**Survey of density, effective electron mass and effective hole mass across crystals that contain cadmium**

Calculations with PBEsol in VASP give the density, effective electron mass and effective hole mass of 14 crystals that contain cadmium. The table collects the results.

\begin{tabular}{lrrrr}
\hline
crystal & structure & density (g/cm³) & electron mass (mₑ) & hole mass (mₑ) \\
\hline
Cd3PbF8 & Pm-3m & 6.887 & 1.99 & 2.290 \\
Mg5Cd3S8 & P222 & 3.182 & 0.22 & 0.530 \\
Mg3CdSeS3 & Amm2 & 3.129 & 0.20 & 0.471 \\
Cd5PbSe3S3 & P3m1 & 5.450 & 0.20 & 0.389 \\
BeCd2S3 & P3m1 & 4.335 & 0.18 & 0.399 \\
MgCdTeS & R3m & 4.349 & 0.14 & 0.253 \\
MgCd5Se3S3 & Pm & 4.877 & 0.11 & 0.267 \\
MgZn5Cd2O8 & Pm & 5.692 & 0.10 & 0.362 \\
Cd3SeS2 & I-4m2 & 5.131 & 0.09 & 0.222 \\
Zn3Cd3Se5S & P3m1 & 5.385 & 0.08 & 0.243 \\
ZnCdSe2 & P-4m2 & 5.534 & 0.07 & 0.167 \\
Cd3TeSeS & Imm2 & 5.506 & 0.06 & 0.145 \\
MgCd4HgSe6 & Cm & 5.671 & 0.06 & 0.178 \\
Cd2HgS3 & P3m1 & 5.763 & 0.05 & 0.131 \\
\hline
\end{tabular}

A trend is visible. Crystals with a larger effective electron mass mostly show a larger effective hole mass. Compare MgCdTeS and MgZn5Cd2O8. The effective electron mass of MgCdTeS is larger, at 0.14 mₑ against 0.10 mₑ. Yet its effective hole mass is smaller: 0.253 mₑ against 0.362 mₑ. The effective hole mass spans a range from 0.131 mₑ for Cd2HgS3 to 2.290 mₑ for Cd3PbF8.